Calculated effective hole mass, mean nearest-neighbour distance, band gap and effective electron mass of crystals of space group Amm2

Calculations with PBEsol in VASP 6.6.1 give the effective hole mass, mean nearest-neighbour distance, band gap and effective electron mass for each of the 15 crystals of space group Amm2 in the table.

| crystal | hole mass (mₑ) | mean nearest-neighbour distance (Å) | band gap (eV) | electron mass (mₑ) |
|---|---|---|---|---|
| ScBi3S2O4 | 0.557 | 2.3411 | 1.5 | 0.7 |
| KYHf2S6 | 0.812 | 2.5692 | 0.6 | 0.5 |
| Li8SnPbO8 | 1.490 | 1.9511 | 1.9 | 0.5 |
| PbTiO3 | 0.449 | 1.9875 | 1.9 | 0.8 |
| ZnCd3TeSe3 | 0.147 | 2.5634 | 0.5 | 0.1 |
| SrHf2PbS6 | 0.406 | 2.5711 | 0.9 | 0.4 |
| Cs2AgAuO2 | 0.559 | 2.3336 | 1.4 | 1.0 |
| YSc2In2N5 | 0.327 | 2.2674 | 0.5 | 0.3 |
| Ca8BiAs3O2 | 0.279 | 2.5946 | 1.1 | 0.2 |
| Sc3BiS2O4 | 1.265 | 2.2660 | 1.6 | 1.0 |
| KScTi2O6 | 1.596 | 1.9619 | 2.4 | 2.0 |
| TiGeO3 | 0.659 | 1.8540 | 1.8 | 1.1 |
| Zn4Te3Se | 0.179 | 2.5389 | 0.7 | 0.1 |
| Al5GaN6 | 0.513 | 1.9017 | 2.8 | 0.3 |
| AlGa3As3P | 0.146 | 2.4092 | 0.9 | 0.1 |

Averaged over the 3 crystals that contain titanium, the effective electron mass comes to 1.3 mₑ, compared with 0.4 mₑ for the rest. There is a general trend in the table. When the effective hole mass is larger, the effective electron mass is in most cases larger as well. The trend does not hold for Li8SnPbO8 and Cs2AgAuO2. Although Li8SnPbO8 has the larger effective hole mass, 1.490 mₑ compared with 0.559 mₑ, its effective electron mass of 0.5 mₑ is smaller than that of Cs2AgAuO2, 1.0 mₑ. KYHf2S6 and PbTiO3 also go against the tendency. The effective hole mass of KYHf2S6 is larger, 0.812 mₑ compared with 0.449 mₑ, but its effective electron mass is smaller, with 0.5 mₑ against 0.8 mₑ for PbTiO3.